Substitution energy and density of states near the Fermi level for a set of point defects in crystals that contain nickel

We calculated substitution energy and density of states near the Fermi level for 8 point defects in crystals that contain nickel. The method was r2SCAN, and the program was GPAW.

\begin{tabular}{lrrrr}
\hline
crystal & crystal structure & defect & substitution energy (eV) & DOS within 0.4 eV of the Fermi level (states/eV per atom) \\
\hline
Al3NiCu & P-3m1 & Au-doped, cell of 30 atoms & -0.14 & 0.19 \\
NiSi2 & fluorite & Ag-doped, cell of 24 atoms & 0.72 & 0.21 \\
CoNi3Si8 & I4/mmm & Sb-doped, cell of 24 atoms & 2.16 & 0.22 \\
Al3NiPt & P3m1 & Ir-doped, cell of 30 atoms & 0.35 & 0.23 \\
CoNiSi4 & R-3m & Zn-doped, cell of 24 atoms & 0.93 & 0.25 \\
NiPtSi2 & P4mm & Ag-doped, cell of 32 atoms & 2.57 & 0.30 \\
Al5Ni2 & P6\_3/mmc & Ag-doped, cell of 28 atoms & 2.69 & 0.31 \\
Co3NiSi8 & Pm-3m & Zn-doped, cell of 24 atoms & 1.10 & 0.33 \\
\hline
\end{tabular}

The density of states near the Fermi level ranges from 0.19 states/eV per atom for Au-doped Al3NiCu to 0.33 states/eV per atom for Zn-doped Co3NiSi8. Crystals with a higher substitution energy mostly have a higher density of states near the Fermi level as well. The tendency does not hold for Sb-doped CoNi3Si8 and Zn-doped CoNiSi4. Sb-doped CoNi3Si8 has a higher substitution energy (2.16 eV vs. 0.93 eV). Its density of states near the Fermi level is nonetheless lower (0.22 states/eV per atom vs. 0.25 states/eV per atom). Ag-doped NiPtSi2 and Zn-doped Co3NiSi8 form one more exception. Ag-doped NiPtSi2 has the higher substitution energy of the two, 2.57 eV against 1.10 eV. Its density of states near the Fermi level is lower all the same, 0.30 states/eV per atom against 0.33 states/eV per atom.

Defects here are neutral. Atoms added or removed are exchanged with the pure elements.